## Results table: surface energy and mean nearest-neighbour distance of films with (100) faces

The table below lists the surface energy and mean nearest-neighbour distance of 7 films with (100) faces, calculated with MACE-MPA-0 in MACE.

| crystal | crystal structure | film | surface energy (J/m²) | mean nearest-neighbour distance (Å) |
|---|---|---|---|---|
| B3P2N(100) | Imm2 | 6.0 Å | 1.12 | 1.659 |
| AlIn2Cu3O6(100) | C2/m | 14.1 Å | 1.58 | 1.898 |
| Ga2AsP(100) | Pmn2_1 | 7.9 Å | 0.63 | 2.378 |
| Ru2SbP(100) | Pmn2_1 | 9.4 Å | 1.18 | 2.403 |
| Co6Ir(100) | C2/m | 8.2 Å | 2.32 | 2.437 |
| FeNi(100) | C2/m | 12.2 Å | 2.15 | 2.482 |
| Al2Fe(100) | I4/mmm | 4.5 Å | 2.03 | 2.530 |

The highest surface energy in the table belongs to Co6Ir(100) (2.32 J/m²), the lowest to Ga2AsP(100) (0.63 J/m²). Where surface energy is higher, mean nearest-neighbour distance is usually larger too. Compare Co6Ir(100) with Al2Fe(100). The surface energy of Co6Ir(100) is higher (2.32 J/m² against 2.03 J/m²), yet its mean nearest-neighbour distance (2.437 Å) is smaller than that of Al2Fe(100) (2.530 Å). Of the crystals in the table, 3 contain phosphorus. Their mean surface energy is 0.98 J/m², compared with 2.02 J/m² for the remainder.